Calculated outward shift of the neighbours and maximum shift of a host atom for point defects in crystals that contain aluminium

Calculated with PET-OMat-S in UPET 0.3.1: outward shift of the neighbours and maximum shift of a host atom for 6 point defects in crystals that contain aluminium.

| crystal | crystal structure | defect | mean outward shift of neighbours (Å) | max. shift of a host atom (Å) |
|---|---|---|---|---|
| AlGa4InN6 | Cm | Ga vacancy (site 3 of 4), cell of 35 atoms | 0.244 | 0.26 |
| Al2CoNi | P2_1 | Al-on-Ni antisite, cell of 32 atoms | 0.034 | 0.14 |
| ScAl2InN4 | P2/m | In-on-Al antisite (site 1 of 2), cell of 32 atoms | 0.128 | 0.13 |
| MgAl2S4 | spinel | Al-on-Mg antisite, cell of 28 atoms | -0.106 | 0.11 |
| AlAg | WC type | Ag vacancy, cell of 35 atoms | -0.064 | 0.10 |
| Al2GaInO6 | R3 | Al-on-Ga antisite, cell of 40 atoms | -0.057 | 0.07 |

Outward shift of the neighbours is largest for the Ga vacancy in AlGa4InN6 (0.244 Å) and smallest for the Al-on-Mg antisite in MgAl2S4 (-0.106 Å). Outward shift of the neighbours tends to be larger where maximum shift of a host atom is larger. The Al-on-Mg antisite in MgAl2S4 and the Al-on-Ga antisite in Al2GaInO6 go against this: the Al-on-Mg antisite in MgAl2S4 has the larger maximum shift of a host atom (0.11 Å against 0.07 Å) but the smaller outward shift of the neighbours (-0.106 Å against -0.057 Å).